## Crystals of two elements: calculated density and volume per atom

For 10 crystals of two elements, the density and volume per atom given in the table were obtained from PBEsol calculations performed with VASP 6.6.1. The mean atomic mass given in the table follows from the composition alone and does not depend on the calculations.

```
crystal,density (g/cm³),volume per atom (Å³),mean atomic mass (u)
LiF (P3m1),2.2,9.97,12.97
Li2S (antifluorite),1.7,15.06,15.31
Nb2Ru (Fmmm),9.9,16.09,95.63
ZrB (P4/mmm),5.1,16.59,51.02
Zr3Cd (Cu3Au type),7.6,21.17,96.52
SrO (R3m),4.0,21.30,51.81
Ga2Tl (cubic Laves),8.8,21.74,114.61
AlSn (WC type),5.0,24.28,72.85
Sn3Se (Cu3Au type),7.2,25.26,108.78
CsH (CsCl type),4.3,26.00,66.96
```

- A higher mean atomic mass is mostly found in crystals whose density is also higher.
- This trend does not hold for every pair, however. Of Nb2Ru and Sn3Se, Nb2Ru has the higher density (9.9 g/cm³ against 7.2 g/cm³), yet its mean atomic mass (95.63 u) is lower than that of Sn3Se (108.78 u).
- The volume per atom accounts for the order of the densities. With 25.26 Å³ against 16.09 Å³, the atoms of Sn3Se occupy more space than those of Nb2Ru, which makes Sn3Se the less dense crystal despite its heavier atoms.
- The density ranges from 1.7 g/cm³ for Li2S to 9.9 g/cm³ for Nb2Ru.